**Data on crystals that contain tellurium: bulk modulus, elastic constant C11, mean nearest-neighbour distance and Debye temperature**

For 6 crystals that contain tellurium, the bulk modulus, elastic constant C11, mean nearest-neighbour distance and Debye temperature were calculated with SevenNet-l3i5 using SevenNet 0.13.0, and the results are given below.

| crystal | structure | bulk modulus (GPa) | C11 (GPa) | mean nearest-neighbour distance (Å) | elastic Debye temperature (K) |
|---|---|---|---|---|---|
| PbTe | rock salt | 39.2 | 99 | 3.28 | 167 |
| SnTe | rock salt | 39.0 | 107 | 3.21 | 195 |
| ZnTe | P6_422 | 49.3 | 73 | 2.72 | 202 |
| Be3CdTe4 | P-43m | 44.1 | 64 | 2.54 | 230 |
| Sc6GaTe2 | P-62m | 72.4 | 101 | 2.91 | 264 |
| Mg4TeSeS2 | P3m1 | 44.7 | 72 | 2.53 | 277 |

SnTe has the highest elastic constant C11, 107 GPa, while Be3CdTe4 has the lowest, 64 GPa. A higher elastic constant C11 is, as a rule, accompanied by a larger mean nearest-neighbour distance. Compare SnTe and PbTe: the elastic constant C11 is 107 GPa for SnTe and 99 GPa for PbTe, while the mean nearest-neighbour distance is 3.21 Å and 3.28 Å. So the crystal with the higher elastic constant C11 here has the smaller mean nearest-neighbour distance.